For 9 crystals of four elements, the table gives the density, bulk modulus and longitudinal speed of sound, as calculated with r2SCAN+D3(BJ) in VASP 6.6.1.

```
crystal	structure	density (g/cm³)	bulk modulus (GPa)	longitudinal speed of sound (km/s)
RbKGeF6	P3m1	3.951	36	3.9
AlGaIn2Sb4	P3m1	5.330	50	4.0
AlGaIn2Sb4	Pmm2	5.344	51	4.0
In3SbAsP	Imm2	5.420	58	4.2
Al4Ga2Sb3P3	Pm	4.024	70	5.6
Ga3SbAsP	Imm2	5.160	71	4.9
Si4GeSnC2	I-4	4.311	126	7.6
AlGaIn2N4	P-42m	6.115	172	6.8
BaCaSn2O6	Fm-3m	6.304	173	7.0
```

Si4GeSnC2 has the highest longitudinal speed of sound in the table, 7.6 km/s, and RbKGeF6 the lowest, 3.9 km/s. Longitudinal speed of sound and bulk modulus mostly rise together: a higher longitudinal speed of sound usually means a higher bulk modulus. Counterexample: Al4Ga2Sb3P3 and Ga3SbAsP. Longitudinal speed of sound: 5.6 km/s and 4.9 km/s. Bulk modulus: 70 GPa and 71 GPa. So Al4Ga2Sb3P3 has the higher longitudinal speed of sound and yet the lower bulk modulus. Mean longitudinal speed of sound: 4.5 km/s for the 5 crystals that contain antimony, 6.3 km/s for the rest.